Calculated outward shift of the neighbours, gap between filled and empty levels, maximum shift of a host atom and defect formation energy of point defects in crystals that contain tellurium

This table gives the outward shift of the neighbours, gap between filled and empty levels, maximum shift of a host atom and defect formation energy for 14 point defects in crystals that contain tellurium. The values come from calculations with r2SCAN+D3(BJ), done in VASP.

```
crystal      crystal structure                                                       defect  mean outward shift of neighbours (Å)  gap between filled and empty levels (eV)  max. shift of a host atom (Å)  defect formation energy (eV)
Sb2Te3                    R-3m                          Te-on-Sb antisite, cell of 35 atoms                                  0.02                                     0.000                           0.03                         1.372
W4TeS7                    P3m1                    S vacancy (site 3 of 7), cell of 35 atoms                                 -0.02                                     0.000                           0.04                         3.657
Mo2TeS3                   P3m1                    S vacancy (site 3 of 3), cell of 23 atoms                                 -0.03                                     0.000                           0.04                         3.501
Mo2TeSe2S                 P3m1                                  S vacancy, cell of 23 atoms                                 -0.02                                     0.000                           0.06                         3.670
In2TeSe                    R3m                          Se-on-Te antisite, cell of 28 atoms                                 -0.06                                     0.571                           0.08                        -0.501
BiTeI                     P3m1                           I-on-Te antisite, cell of 27 atoms                                  0.11                                     0.000                           0.11                         0.531
Mo2TeSeS2                 P3m1          Mo vacancy (next to 3 S and 3 Se), cell of 23 atoms                                  0.00                                     0.000                           0.12                         5.949
WMoTeSe3                  P3m1                   Se vacancy (site 6 of 6), cell of 35 atoms                                 -0.13                                     0.308                           0.14                         3.347
GaGeTe                    R-3m                          Te-on-Ge antisite, cell of 24 atoms                                  0.31                                     0.000                           0.35                         1.730
BiSb3Te6                   R3m                   Te vacancy (site 2 of 6), cell of 29 atoms                                 -0.09                                     0.303                           0.35                         1.747
BiSbTe2Se                  R3m                   Se vacancy (6-fold site), cell of 29 atoms                                 -0.13                                     0.572                           0.36                         2.272
WTeSe                   P6_3mc                                  W vacancy, cell of 23 atoms                                  0.01                                     0.000                           0.37                         3.253
BiSb3Te3Se3                 Cm  Se-on-Sb antisite (next to 3 Se and 3 Te), cell of 30 atoms                                  0.01                                     0.000                           0.38                         1.377
Sb6Te8Se                    Cm            Se-on-Sb antisite (site 2 of 4), cell of 30 atoms                                  0.10                                     0.000                           0.48                         1.047
```

Crystals with a larger outward shift of the neighbours mostly have a smaller gap between filled and empty levels. There are exceptions. The Se-on-Te antisite in In2TeSe and the Se vacancy in WMoTeSe3 go against this tendency. The outward shift of the neighbours of the Se-on-Te antisite in In2TeSe is larger, -0.06 Å against -0.13 Å. Yet its gap between filled and empty levels is larger, 0.571 eV against 0.308 eV.

The defect energies assume exchange of atoms with the pure elements. The defects are neutral.